**Computed densities of states near the Fermi level for crystals of space group P4mm that contain platinum**

Below: densities of states near the Fermi level for 9 crystals of space group P4mm that contain platinum, as calculated with PBEsol in FLEUR MaX-R8.1. The mean atomic mass in the table was not calculated in these runs. It follows from the formula.

```
crystal     mean atomic mass (u)  DOS within 0.2 eV of the Fermi level (states/eV per atom)
Al3CoNiPt                     66                                                      0.483
Al3NiCuPt                     66                                                      0.297
CoPdPtSi3                     74                                                      0.520
PdPtRuSi3                     81                                                      0.401
AlGaPdPt                     100                                                      0.385
AlAg2Pt2As                   118                                                      0.546
Ni3Pd2Pt3                    122                                                      1.572
PtRhMo2                      122                                                      0.638
MnNi3Pt4                     126                                                      1.444
```

The highest density of states near the Fermi level in the table was found for Ni3Pd2Pt3, at 1.572 states/eV per atom. The lowest density of states near the Fermi level was that of Al3NiCuPt, at 0.297 states/eV per atom. A higher mean atomic mass tended to go with a higher density of states near the Fermi level in this table. Against this tendency, the density of states near the Fermi level of AlGaPdPt (0.385 states/eV per atom) was lower than that of Al3CoNiPt (0.483 states/eV per atom), even though AlGaPdPt had the higher mean atomic mass (100 u against 66 u). The mean density of states near the Fermi level was 0.428 states/eV per atom among the 4 crystals that contain aluminium and 0.915 states/eV per atom among the rest. Some of these crystals exist only on paper. Calculations of this kind gave no indication whether all of them can be made.